The 10 crystals of the CsCl type considered here were each calculated with SevenNet-0, using SevenNet 0.13.0, and their volume per atom, maximum zone-centre phonon frequency without LO shift and density are collected in the table.

| crystal | volume per atom (Å³) | max. phonon at Γ, no LO shift (cm⁻¹) | density (g/cm³) |
|---|---|---|---|
| NiSi | 11.579 | 272 | 6.22 |
| AlCo | 11.636 | 247 | 6.13 |
| GaNi | 12.372 | 188 | 8.62 |
| NiPt | 13.290 | 177 | 15.85 |
| IrSi | 13.423 | 36 | 13.63 |
| NiMo | 13.434 | 159 | 9.56 |
| FeRh | 13.686 | 180 | 9.63 |
| PdGe | 16.014 | 59 | 9.28 |
| MgAu | 18.086 | 163 | 10.16 |
| LaZn | 26.563 | 98 | 6.39 |

The data suggest an inverse tendency: where the volume per atom is larger, the maximum zone-centre phonon frequency without LO shift is usually lower. One departure from the trend concerns MgAu and IrSi. With 18.086 Å³ against 13.423 Å³, MgAu has the larger volume per atom, but its maximum zone-centre phonon frequency without LO shift (163 cm⁻¹) is higher than that of IrSi (36 cm⁻¹). NiPt and IrSi have nearly the same volume per atom (13.290 Å³ and 13.423 Å³), yet their maximum zone-centre phonon frequency without LO shift values differ clearly, at 177 cm⁻¹ against 36 cm⁻¹. Among the crystals in the table, LaZn has the largest volume per atom, at 26.563 Å³, and NiSi has the smallest volume per atom, at 11.579 Å³. Averaged over the 4 crystals that contain nickel, the volume per atom is 12.669 Å³. The remaining crystals average 16.568 Å³.